I computed the density, mean nearest-neighbour distance and band gap for 12 crystals of space group I-4 with PBE, using GPAW 26.7.0, and collect the results in the following table. I obtained the mean atomic mass from the formula of each crystal, not from the calculations. The band gaps here come from PBE, which usually gives smaller values than measurement.

| crystal | density (g/cm³) | mean nearest-neighbour distance (Å) | mean atomic mass (u) | band gap (eV) |
|---|---|---|---|---|
| ScPO4 | 1.74 | 1.620 | 23.3 | 5.14 |
| ZnGa2S4 | 3.62 | 2.331 | 47.6 | 2.19 |
| AlGaAg2S4 | 4.16 | 2.360 | 55.1 | 1.33 |
| ZnCu2SiSe4 | 5.08 | 2.382 | 67.1 | 0.53 |
| Cu2HgSnS4 | 5.40 | 2.378 | 71.8 | 0.00 |
| ZnGa2Se4 | 4.92 | 2.467 | 74.4 | 1.38 |
| GaInCu2Se4 | 5.40 | 2.471 | 78.4 | 0.00 |
| Cu2HgSiSe4 | 5.93 | 2.418 | 84.0 | 0.00 |
| TiCu2PbSe4 | 5.63 | 2.508 | 87.3 | 0.44 |
| GaCuBTe4 | 5.87 | 2.393 | 93.5 | 0.00 |
| ZnGa2Te4 | 5.39 | 2.673 | 102.2 | 1.04 |
| In2CdTe4 | 5.49 | 2.843 | 121.8 | 0.85 |

In this table In2CdTe4 has the largest mean nearest-neighbour distance, 2.843 Å, and ScPO4 the smallest, 1.620 Å. In most cases, the crystal with the higher mean atomic mass also has the larger mean nearest-neighbour distance. I note an exception in GaCuBTe4 and GaInCu2Se4: GaCuBTe4 has the higher mean atomic mass (93.5 u, against 78.4 u for GaInCu2Se4), while its mean nearest-neighbour distance of 2.393 Å is smaller than the 2.471 Å of GaInCu2Se4. I find a steady rise in the mean nearest-neighbour distance as one element is replaced by the next heavier one in its group: ZnGa2S4 2.331 Å, ZnGa2Se4 2.467 Å, ZnGa2Te4 2.673 Å.